### Calculation results for point defects in crystals that contain niobium, defect formation energy and maximum shift of a host atom

Below are 8 point defects in crystals that contain niobium. For each, the defect formation energy and maximum shift of a host atom were calculated. The calculations used PBE+D3(BJ) in VASP.

```json
[
  {"crystal": "Nb2W2SeS7", "crystal structure": "P3m1", "defect": "Nb interstitial, cell of 37 atoms", "defect formation energy (eV)": 1.48, "max. shift of a host atom (Å)": 1.4},
  {"crystal": "NbAs2", "crystal structure": "I4/mmm", "defect": "Nb vacancy, cell of 26 atoms", "defect formation energy (eV)": 2.61, "max. shift of a host atom (Å)": 0.0},
  {"crystal": "NbS2", "crystal structure": "CdI2 type", "defect": "H interstitial, +1% biaxial strain in the (0001) plane, cell of 28 atoms", "defect formation energy (eV)": -0.12, "max. shift of a host atom (Å)": 0.4},
  {"crystal": "NbWSe2S2", "crystal structure": "P-6m2", "defect": "O interstitial, cell of 25 atoms", "defect formation energy (eV)": -0.46, "max. shift of a host atom (Å)": 0.1},
  {"crystal": "NbSe2", "crystal structure": "P6_3/mmc", "defect": "Nb interstitial, cell of 37 atoms", "defect formation energy (eV)": -0.60, "max. shift of a host atom (Å)": 0.2},
  {"crystal": "NbTeSe", "crystal structure": "P-6m2", "defect": "O interstitial, cell of 25 atoms", "defect formation energy (eV)": -2.22, "max. shift of a host atom (Å)": 0.1},
  {"crystal": "NbMoSe4", "crystal structure": "P-6m2", "defect": "Nb interstitial, cell of 25 atoms", "defect formation energy (eV)": 0.79, "max. shift of a host atom (Å)": 0.2},
  {"crystal": "NbWS4", "crystal structure": "Pmma", "defect": "S-on-W antisite, cell of 24 atoms", "defect formation energy (eV)": 4.30, "max. shift of a host atom (Å)": 0.2}
]
```

The table shows no clear relation between the maximum shift of a host atom and the defect formation energy. The S-on-W antisite in NbWS4 has the highest defect formation energy in the table, at 4.30 eV. The O interstitial in NbTeSe has the lowest, at −2.22 eV. Defect energies refer to exchange of atoms with the pure elements. The defects are neutral.